Here 13 lithium-doped crystals appear with their change in volume per atom and maximum gap near the Fermi level, each computed with PBEsol using VASP.

```
crystal	crystal structure	defect	change in volume (%)	max. gap near the Fermi level (eV)
NaF	rock salt	Li-doped, cell of 32 atoms	-2.01	6.246
MgCr2O4	I4_1/amd	Li-doped, cell of 28 atoms	-1.36	1.380
Na2Ta4O11	R-3c	Li-doped, cell of 34 atoms	0.08	3.456
MgO	rock salt	Li-doped, cell of 32 atoms	-0.32	4.840
Mg3H3N	Pm-3m	Li-doped, cell of 28 atoms	-0.58	3.113
SiC	Amm2	Li-doped, +3% biaxial strain in the (001) plane, cell of 32 atoms	1.43	0.617
NaI	rock salt	Li-doped, cell of 32 atoms	-1.29	3.602
Mg3CdF8	Cmcm	Li-doped, cell of 24 atoms	-0.14	5.250
MgSiN2	R-3m	Li-doped, cell of 28 atoms	-0.71	4.464
NaMgSb	P4/nmm	Li-doped, cell of 24 atoms	-1.42	1.000
MgS	NiAs type	Li-doped, cell of 36 atoms	-0.47	3.310
NaGaH4	Cmcm	Li-doped, cell of 36 atoms	-3.45	4.410
CaMg2Bi2	P-3m1	Li-doped, cell of 30 atoms	-0.70	0.571
```

Knowing the change in volume per atom tells us little about the maximum gap near the Fermi level here. We split the table: the 5 crystals that contain sodium average −1.62 % in change in volume per atom, the others −0.36 %.